Calculated Fermi velocity and density of states near the Fermi level of crystals that contain zirconium

We compute the Fermi velocity and density of states near the Fermi level of 10 crystals that contain zirconium with PBEsol, using GPAW, and collect the results in the table below. A preceding relaxation with PBE provides the crystal structures used here. The mean atomic mass does not come from the calculations but follows directly from the formula.

```
crystal	structure	mean Fermi velocity (×10⁵ m/s)	DOS within 0.2 eV of the Fermi level (states/eV per atom)	mean atomic mass (u)
ZrSiSnC	Pmm2	3.337	0.686	63
ZrTiC	R3m	3.170	0.562	50
ZrTaSi2	Pmm2	5.601	0.533	82
ZrWGe2	Immm	5.769	0.523	105
ZrVN2	P-6m2	2.988	0.509	43
ZrTiGe2	Amm2	3.671	0.466	71
ZrNbGe2	Immm	5.716	0.459	82
ZrTaGe2	Immm	5.904	0.458	104
LiZrS2	R3m	5.165	0.381	41
ZrTaC2	P4/mmm	7.330	0.290	74
```

The mean atomic mass and the Fermi velocity follow a common trend: where the mean atomic mass is higher, the Fermi velocity is usually higher too. ZrSiSnC and LiZrS2 illustrate a departure: the mean atomic mass is 63 u for ZrSiSnC and 41 u for LiZrS2, but the Fermi velocity of ZrSiSnC (3.337 ×10⁵ m/s) is lower than that of LiZrS2 (5.165 ×10⁵ m/s). We find a further counterexample in ZrWGe2 and ZrTaC2. With 105 u, ZrWGe2 has the higher mean atomic mass, while ZrTaC2 reaches 74 u. The Fermi velocity of ZrWGe2, however, is lower, at 5.769 ×10⁵ m/s compared with 7.330 ×10⁵ m/s for ZrTaC2. The 3 crystals that contain tantalum have a mean Fermi velocity of 6.278 ×10⁵ m/s, and the remaining ones a mean Fermi velocity of 4.259 ×10⁵ m/s.